The table lists the substitution energy, maximum gap near the Fermi level and distance to the site's neighbours of 6 point defects in crystals that contain niobium. All values were calculated with r2SCAN+D3(BJ)-ATM in the unnamed plane-wave code.

\begin{tabular}{lrrrrr}
\hline
crystal & crystal structure & defect & substitution energy (eV) & max. gap near the Fermi level (eV) & mean distance to neighbours (Å) \\
\hline
NbInO4 & P2/c & Ga-doped, cell of 24 atoms & -0.054 & 3.754 & 2.03 \\
HfNb3O6 & R-3 & La-doped, cell of 40 atoms & 1.780 & 1.079 & 2.34 \\
Nb2O5 & C2/c & V-doped, cell of 28 atoms & 1.782 & 2.620 & 1.92 \\
LiNb3O8 & Cmcm & Zn-doped, cell of 48 atoms & 2.485 & 3.054 & 1.86 \\
KNbO3 & P4mm & Cl-doped, cell of 40 atoms & 2.974 & 2.089 & 2.46 \\
LiNbO2 & P6\_3/mmc & N-doped, cell of 32 atoms & 3.240 & 1.403 & 2.09 \\
\hline
\end{tabular}

Ga-doped NbInO4 has the largest maximum gap near the Fermi level, 3.754 eV. La-doped HfNb3O6 has the smallest maximum gap near the Fermi level, 1.079 eV. In most cases, a larger distance to the site's neighbours goes with a smaller maximum gap near the Fermi level. Ga-doped NbInO4 and V-doped Nb2O5 go against this trend. The distance to the site's neighbours of Ga-doped NbInO4 is larger (2.03 Å against 1.92 Å). Yet its maximum gap near the Fermi level is larger: 3.754 eV against 2.620 eV.

Neutral defects are assumed throughout. Energies refer to the pure elements as the source and sink of atoms.